## Computed values of minimum optical phonon frequency, volume per atom and maximum zone-centre phonon frequency without LO shift for crystals that contain selenium

Listed below are 16 crystals that contain selenium with their minimum optical phonon frequency, volume per atom and maximum zone-centre phonon frequency without LO shift, as computed with MACE-MPA-0 in MACE.

| crystal | structure | min. optical phonon at Γ (cm⁻¹) | volume per atom (Å³) | max. phonon at Γ, no LO shift (cm⁻¹) |
|---|---|---|---|---|
| HfTiSe4 | P-4m2 | −54 | 22.81 | 217 |
| SnPb3Te2Se2 | C2/m | −28 | 32.16 | 120 |
| Sn2Pb3Se4S | R3m | 22 | 28.63 | 211 |
| Ca8MgCdSe10 | P3m1 | 27 | 31.38 | 234 |
| Ge3Sn2Te4Se | R3m | 29 | 29.47 | 172 |
| Zn3HgSeS3 | P3m1 | 33 | 22.67 | 309 |
| In2SeS | Pmn2_1 | 35 | 27.03 | 283 |
| Mn2ZnCdSe4 | Pm | 37 | 26.52 | 196 |
| HfNbSe4 | P-4m2 | 39 | 22.84 | 181 |
| ZrZnCu2Se4 | I-42m | 44 | 23.91 | 239 |
| CdPbSe2 | R-3m | 45 | 26.65 | 140 |
| CdCu2SiSeS3 | Cm | 53 | 20.51 | 449 |
| ZnPd5Se | P4/mmm | 76 | 16.11 | 182 |
| Cr2FeSe2S2 | C2/m | 77 | 17.83 | 266 |
| PtSe | P4_2/mmc | 79 | 22.24 | 238 |
| Mg6Se5S | C2/m | 91 | 20.29 | 314 |

Mg6Se5S has the highest minimum optical phonon frequency in the table, 91 cm⁻¹. The lowest value, −54 cm⁻¹, belongs to HfTiSe4. Crystals with a higher minimum optical phonon frequency generally have a smaller volume per atom. In2SeS departs from this tendency: its minimum optical phonon frequency is higher than that of HfTiSe4 (35 cm⁻¹ against −54 cm⁻¹), yet its volume per atom is larger (27.03 Å³ against 22.81 Å³). CdPbSe2 and Zn3HgSeS3 also run counter to the tendency. Although CdPbSe2 has the higher minimum optical phonon frequency, at 45 cm⁻¹ compared with 33 cm⁻¹, its volume per atom of 26.65 Å³ is larger than the 22.67 Å³ of Zn3HgSeS3. The mean minimum optical phonon frequency is 8 cm⁻¹ for the 3 crystals that contain tin and 45 cm⁻¹ for the rest. A negative entry in the phonon table represents an imaginary frequency, and the structure in this form is therefore not stable.